## Effective hole mass, band gap and effective electron mass in a set of crystals of four elements

We consider 11 crystals of four elements. Their effective hole mass, band gap and effective electron mass were calculated with GPAW 26.7.0 at the r2SCAN+D3(BJ) level and are listed below. The geometries entering these calculations come from an earlier relaxation with r2SCAN.

<table>
<tr><th>crystal</th><th>hole mass (mₑ)</th><th>band gap (eV)</th><th>electron mass (mₑ)</th></tr>
<tr><td>ZnCd4HgTe6 (Pm)</td><td>0.2</td><td>0.880</td><td>0.075</td></tr>
<tr><td>CsGeIBr2 (P4/mmm)</td><td>0.1</td><td>0.552</td><td>0.087</td></tr>
<tr><td>CsCdIBr2 (P4/mmm)</td><td>0.7</td><td>0.869</td><td>0.161</td></tr>
<tr><td>CsPbIBr2 (P4/mmm)</td><td>0.2</td><td>1.727</td><td>0.184</td></tr>
<tr><td>MgCdSi2As4 (I-4)</td><td>0.2</td><td>1.581</td><td>0.228</td></tr>
<tr><td>GaInCdS4 (Ama2)</td><td>0.7</td><td>1.668</td><td>0.229</td></tr>
<tr><td>Ga3InCd2S8 (C2)</td><td>0.6</td><td>1.516</td><td>0.241</td></tr>
<tr><td>Rb2AgSbCl6 (Fm-3m)</td><td>0.4</td><td>1.563</td><td>0.364</td></tr>
<tr><td>LiAgGeS3 (P2_1)</td><td>1.6</td><td>2.051</td><td>0.375</td></tr>
<tr><td>CsCaIBr2 (P4/mmm)</td><td>1.2</td><td>4.795</td><td>0.657</td></tr>
<tr><td>CsHgAs3O6 (R3)</td><td>0.9</td><td>2.018</td><td>0.998</td></tr>
</table>

The effective hole mass is largest for LiAgGeS3, at 1.6 mₑ, and smallest for CsGeIBr2, at 0.1 mₑ. In general, a larger effective electron mass goes together with a larger effective hole mass. Rb2AgSbCl6 and CsCdIBr2 form an exception: with effective electron mass values of 0.364 mₑ and 0.161 mₑ, the effective hole mass of Rb2AgSbCl6 (0.4 mₑ) is smaller than that of CsCdIBr2 (0.7 mₑ). A mean effective hole mass of 1.0 mₑ is found for the 3 crystals that contain sulfur, compared with 0.5 mₑ for the rest.